The minimum direct gap and effective hole mass shown here for 8 crystals that contain aluminium were not measured but calculated, with PBEsol as implemented in Quantum ESPRESSO. These calculations were performed on structures relaxed in advance with PBE.

| crystal | structure | minimum direct gap (eV) | hole mass (mₑ) |
|---|---|---|---|
| Al3InO6 | R3 | 3.50 | 2.22 |
| RbAlO2 | Pna2_1 | 3.61 | 1.90 |
| NbAlO4 | I4_1/a | 3.03 | 1.02 |
| Sc2AlInN4 | P3m1 | 1.62 | 0.60 |
| TaAlPb2O6 | P4/mmm | 1.54 | 0.49 |
| YAlN2 | R-3m | 2.05 | 0.43 |
| Al3SbAsP | P3m1 | 0.52 | 0.23 |
| Al4SbAs3 | Amm2 | 0.66 | 0.20 |

Among these crystals, Al3SbAsP had the smallest minimum direct gap (0.52 eV) and RbAlO2 the largest (3.61 eV). On the whole, the minimum direct gap increased with the effective hole mass, so that crystals with a larger effective hole mass mostly had a larger minimum direct gap. An exception to this tendency was Al3InO6: its effective hole mass was larger than that of RbAlO2 (2.22 mₑ against 1.90 mₑ), yet its minimum direct gap was smaller (3.50 eV against 3.61 eV).